This table lists the transverse speed of sound and minimum direct gap of 6 crystals with the fluorite structure that contain fluorine, calculated with PBEsol in VASP.

<table>
<tr><th>crystal</th><th>transverse speed of sound (km/s)</th><th>minimum direct gap (eV)</th></tr>
<tr><td>CaF2</td><td>3.6</td><td>7.466</td></tr>
<tr><td>SrF2</td><td>2.8</td><td>6.973</td></tr>
<tr><td>CdF2</td><td>2.2</td><td>3.384</td></tr>
<tr><td>SnF2</td><td>2.0</td><td>3.317</td></tr>
<tr><td>PbF2</td><td>1.7</td><td>4.454</td></tr>
<tr><td>HgF2</td><td>1.3</td><td>0.765</td></tr>
</table>

Within the table, the minimum direct gap is largest for CaF2, at 7.466 eV, and smallest for HgF2, at 0.765 eV. The transverse speed of sound and the minimum direct gap broadly increase together: where the transverse speed of sound is higher, the minimum direct gap is usually larger. One case that departs from this is CdF2, whose transverse speed of sound of 2.2 km/s exceeds the 1.7 km/s of PbF2, while its minimum direct gap of 3.384 eV is smaller than the 4.454 eV of PbF2.